# Change in volume per atom and maximum gap near the Fermi level across bismuth-doped crystals

This table lists 13 bismuth-doped crystals. For each one it gives the change in volume per atom and maximum gap near the Fermi level. All values were calculated with r2SCAN+rVV10 in the unnamed code.

| crystal | crystal structure | defect | change in volume (%) | max. gap near the Fermi level (eV) |
|---|---|---|---|---|
| ZnGa2O4 | spinel | Bi-doped, cell of 28 atoms | 6.696 | 2.10 |
| CuInS2 | I-42d | Bi-doped, cell of 32 atoms | 1.690 | 0.58 |
| GeSe2 | I-42d | Bi-doped, cell of 48 atoms | 0.512 | 0.74 |
| TaNO | C2/m | Bi-doped, cell of 48 atoms | 1.300 | 1.68 |
| CaWO4 | I4_1/a | Bi-doped, cell of 48 atoms | 0.619 | 3.83 |
| PdGeS3 | C2/m | Bi-doped, cell of 30 atoms | 2.435 | 0.46 |
| MoO3 | P2_1/m | Bi-doped, cell of 32 atoms | 1.501 | 1.21 |
| GeSb4Te6S | P-3m1 | Bi-doped, cell of 36 atoms | 0.533 | 0.28 |
| In2O3 | R-3c | Bi-doped, cell of 40 atoms | 1.604 | 1.31 |
| GaN | zinc blende | Bi-doped, cell of 54 atoms | 2.565 | 1.11 |
| Ta2O5 | C2/c | Bi-doped, cell of 28 atoms | 1.446 | 2.17 |
| CaTiGeO5 | C2/c | Bi-doped, cell of 32 atoms | 2.286 | 1.28 |
| GeSe | Pnma | Bi-doped, cell of 32 atoms | 0.808 | 0.69 |

Which crystal has the largest change in volume per atom? That's Bi-doped ZnGa2O4, at 6.696 %. The smallest belongs to Bi-doped GeSe2, at 0.512 %. Compare the maximum gap near the Fermi level with the change in volume per atom. There's no clear pattern in this table.